For 8 crystals of space group P4mm, we calculated the Fermi velocity and density of states near the Fermi level with PBE, using FLEUR MaX-R8.1. The results are given below. All structures used here were relaxed beforehand with PBEsol. Mean atomic masses are obtained from the formula and are not results of the calculations.

```
crystal   mean atomic mass (u)  mean Fermi velocity (×10⁵ m/s)  DOS within 0.2 eV of the Fermi level (states/eV per atom)
CoCu2Mo                   70.5                           3.178                                                      0.732
TiCoAg2                   80.6                           3.359                                                      0.649
NbAlCoRu                  70.0                           2.923                                                      0.715
TaW2Mo                   161.1                           7.508                                                      0.421
TiMoGe2                   72.3                           5.126                                                      0.475
CrInFeCu                  71.6                           1.999                                                      0.878
TiAlCoNi                  48.1                           2.653                                                      0.932
ZrTaZnPd                 111.0                           3.445                                                      0.978
```

A higher mean atomic mass is, in most cases, accompanied by a higher Fermi velocity. CrInFeCu departs from this trend. Its mean atomic mass is higher than that of NbAlCoRu (71.6 u against 70.0 u), yet its Fermi velocity is lower (1.999 ×10⁵ m/s against 2.923 ×10⁵ m/s). Crystals that contain molybdenum, 3 in number, have a mean Fermi velocity of 5.271 ×10⁵ m/s, whereas the others have one of 2.876 ×10⁵ m/s.